For 10 point defects in crystals that contain aluminium, the maximum atomic spin moment and density of states near the Fermi level given here were obtained from calculations with HSE06, performed in the unnamed code.

| crystal | crystal structure | defect | max. spin moment of an atom (μB) | DOS within 0.4 eV of the Fermi level (states/eV per atom) |
|---|---|---|---|---|
| AlNi3 | Cu3Au type | 25% Ge | 0.562 | 0.233 |
| TaAlCo2 | Heusler | Sn-doped, cell of 32 atoms | 1.424 | 0.152 |
| Al2Pt | antifluorite | Fe-doped, cell of 48 atoms | 2.437 | 0.336 |
| TiAlCu2 | Heusler | 25% V | 2.587 | 0.285 |
| AlFe3 | Fm-3m | 25% Pb | 3.049 | 0.315 |
| AlFeCo2 | Heusler | Ir-doped, cell of 32 atoms | 3.224 | 0.375 |
| TaAl3 | I4/mmm | Fe-doped, cell of 36 atoms | 3.438 | 0.164 |
| AlRu | CsCl type | Mn-doped, cell of 32 atoms | 3.700 | 0.499 |
| Nb4Al3 | P6/mmm | Cr-doped, cell of 28 atoms | 3.907 | 0.531 |
| AlPt | P2_13 | 6.25% Mn | 4.290 | 0.113 |

The values given here reveal no systematic dependence of the density of states near the Fermi level on the maximum atomic spin moment.